## Table of bulk modulus, elastic constant C11 and mean nearest-neighbour distance for crystals of three elements

The table below lists the bulk modulus, elastic constant C11 and mean nearest-neighbour distance of 13 crystals of three elements, all calculated with PBEsol in VASP.

```
crystal	structure	bulk modulus (GPa)	C11 (GPa)	mean nearest-neighbour distance (Å)
ZrHfC2	P-6m2	243.3	433.67	2.3111
Mn2FeCo	Heusler	236.4	313.58	2.4152
TiRu2Sn	Heusler	228.8	384.48	2.6944
YRh3C	Pm-3m	221.7	349.02	2.2315
VRuSb	half-Heusler	179.5	254.78	2.5865
CoNiSi	half-Heusler	176.8	195.08	2.2908
Sc3ZnC	Pm-3m	99.4	149.65	2.4155
Rb2Zr2O5	P4/mmm	90.5	169.34	2.2306
YbNiSb	half-Heusler	80.7	171.94	2.7112
BaCuF3	cubic perovskite	77.8	103.83	2.2687
GaIn3P4	P-43m	70.6	102.09	2.4430
BaCd2P2	P-3m1	58.4	112.89	2.7557
Cd2TeS	R3m	48.7	73.19	2.6218
```

- As a rule of thumb for this table, a higher bulk modulus goes along with a higher elastic constant C11, though not in every case.
- The tendency does not hold for Sc3ZnC and YbNiSb. Although the bulk modulus of Sc3ZnC is higher (99.4 GPa against 80.7 GPa), its elastic constant C11 is lower than that of YbNiSb (149.65 GPa against 171.94 GPa).
- The highest elastic constant C11 in the table belongs to ZrHfC2 (433.67 GPa), and the lowest to Cd2TeS (73.19 GPa).